Using MACE and MACE-MPA-0, we determined the bulk modulus, shear modulus and lattice parameter a of 6 crystals of space group Aem2 that contain sulfur. The table summarizes these results.

| crystal | bulk modulus (GPa) | shear modulus (GPa) | a (Å) |
|---|---|---|---|
| CsErSe3S | 38.4 | 17.65 | 9.07 |
| ZnAg2SnS4 | 50.4 | 14.36 | 8.28 |
| MgAg2SiS4 | 53.9 | 14.57 | 8.10 |
| CuInS2 | 59.1 | 20.90 | 7.91 |
| Zn2GaAgS4 | 65.0 | 24.25 | 7.82 |
| La2TeSO2 | 83.3 | 30.52 | 6.08 |

The largest lattice parameter a in the table was found for CsErSe3S, at 9.07 Å, and the smallest for La2TeSO2, at 6.08 Å. The sequence by bulk modulus was the sequence by lattice parameter a reversed, for every crystal in the table.